Below are 9 crystals of three elements with their effective electron mass and volume per atom, as calculated in SIESTA 5.4.2 with RPBE. Keep in mind that the mean atomic mass is worked out from the formula alone.

| crystal | structure | electron mass (mₑ) | mean atomic mass (u) | volume per atom (Å³) |
|---|---|---|---|---|
| SnPbO3 | cubic perovskite | 0.193 | 74.8 | 14.753 |
| NbGaC2 | P6_3mc | 0.344 | 46.7 | 13.965 |
| ScAlO3 | R3c | 3.313 | 24.0 | 10.197 |
| AlGa5N6 | Cm | 0.175 | 38.3 | 11.906 |
| CaSnO3 | cubic perovskite | 0.156 | 41.4 | 14.038 |
| Al6AsP5 | P31m | 0.330 | 32.6 | 21.724 |
| Zn2SiO4 | spinel | 0.292 | 31.8 | 10.273 |
| Ba2I2O | Cmmm | 0.719 | 108.9 | 37.896 |
| Al6As5P | P31m | 0.192 | 47.3 | 23.709 |

The largest volume per atom in the table belongs to Ba2I2O (37.896 Å³), the smallest volume per atom to ScAlO3 (10.197 Å³). On the whole, the volume per atom and the mean atomic mass go up together: a larger volume per atom tends to come with a higher mean atomic mass. Al6AsP5 and NbGaC2 go the other way. Although the volume per atom of Al6AsP5 (21.724 Å³) is larger than that of NbGaC2 (13.965 Å³), the mean atomic mass of Al6AsP5 (32.6 u) is lower than that of NbGaC2 (46.7 u).